Results for point defects in crystals that contain phosphorus: density of states near the Fermi level, change in volume per atom and distance to the site's neighbours

Calculated density of states near the Fermi level, change in volume per atom and distance to the site's neighbours for 8 point defects in crystals that contain phosphorus are tabulated here. Method: PBEsol, program: Quantum ESPRESSO 7.5.

| crystal | crystal structure | defect | DOS within 0.4 eV of the Fermi level (states/eV per atom) | change in volume (%) | mean distance to neighbours (Å) |
|---|---|---|---|---|---|
| TiMoP | Pmn2_1 | 25% W | 0.6 | −0.04 | 2.643 |
| SnP | rock salt | Si-doped, cell of 32 atoms | 0.3 | 0.00 | 2.754 |
| Al4PN3 | P3m1 | 16.7% C | 0.1 | 0.94 | 1.941 |
| AlGaPN | Pmm2 | 25% Ge | 0.1 | 1.01 | 2.012 |
| GaIn2BiP2 | P3m1 | 25% Se, −1% biaxial strain in the (0001) plane | 0.3 | 3.23 | 2.677 |
| Nb4CoP | P4/mcc | Te-doped, cell of 24 atoms | 0.9 | 3.58 | 2.730 |
| B4PN3 | Cm | Si-doped, cell of 40 atoms | 0.1 | 5.41 | 1.878 |
| B7PN6 | I-4m2 | 7.14% Ge | 0.1 | 5.92 | 1.807 |

Crystals with a higher density of states near the Fermi level mostly have a larger distance to the site's neighbours. TiMoP with 25% W and Si-doped SnP run against this: TiMoP with 25% W has the higher density of states near the Fermi level (0.6 states/eV per atom against 0.3 states/eV per atom), yet its distance to the site's neighbours is smaller, 2.643 Å against 2.754 Å. Of all entries, Si-doped SnP has the largest distance to the site's neighbours at 2.754 Å, while B7PN6 with 7.14% Ge has the smallest at 1.807 Å. The 4 crystals that contain nitrogen have a mean distance to the site's neighbours of 1.909 Å. The others average 2.701 Å.